**Point defects in crystals that contain antimony: defect formation energy, outward shift of the neighbours and maximum shift of a host atom**

Below you will find 8 point defects in crystals that contain antimony, each with its defect formation energy, outward shift of the neighbours and maximum shift of a host atom. These numbers were calculated, not measured: the method is SevenNet-l3i5, and the program is SevenNet 0.13.0.

| crystal | crystal structure | defect | defect formation energy (eV) | mean outward shift of neighbours (Å) | max. shift of a host atom (Å) |
|---|---|---|---|---|---|
| Al2Ga5Sb7 | Imm2 | Ga vacancy (site 2 of 3), cell of 27 atoms | 1.248 | −0.259 | 0.29 |
| ZnSb2O4 | P4_2/mbc | O vacancy (next to 2 Sb and 1 Zn), cell of 27 atoms | 3.559 | −0.132 | 0.29 |
| GaSb3Te2Se4 | – | Sb-on-Te antisite (site 2 of 2), sheet, cell of 20 atoms | 0.754 | −0.104 | 0.29 |
| RuSb2 | Pnnm | Ru vacancy, cell of 23 atoms | 0.963 | −0.065 | 0.13 |
| Al3Ga2Sb2As3 | Cm | Al-on-Ga antisite (next to 3 As and 1 Sb), cell of 30 atoms | −0.232 | 0.000 | 0.01 |
| Sb4Te5Se | Cm | Se-on-Sb antisite (site 1 of 4), cell of 30 atoms | 0.866 | 0.024 | 0.23 |
| Al2GaIn2Sb5 | R3m | In-on-Sb antisite (next to 3 Al and 1 In), cell of 30 atoms | 1.144 | 0.039 | 0.06 |
| BiSbTe2Se | – | Te vacancy (site 3 of 4), sheet, cell of 19 atoms | 1.105 | 0.044 | 0.22 |

As a general tendency, the outward shift of the neighbours is smaller where the maximum shift of a host atom is larger. Here is one case that does not fit: the maximum shift of a host atom is 0.22 Å for the Te vacancy in BiSbTe2Se and 0.01 Å for the Al-on-Ga antisite in Al3Ga2Sb2As3, while the outward shift of the neighbours is 0.044 Å for the Te vacancy in BiSbTe2Se and 0.000 Å for the Al-on-Ga antisite in Al3Ga2Sb2As3, so the Te vacancy in BiSbTe2Se has the larger outward shift of the neighbours of the two. Of all the crystals in the table, the Te vacancy in BiSbTe2Se has the largest outward shift of the neighbours, 0.044 Å, and the Ga vacancy in Al2Ga5Sb7 has the smallest, −0.259 Å. All defects here are neutral, and their energies are for atoms exchanged with the pure elements.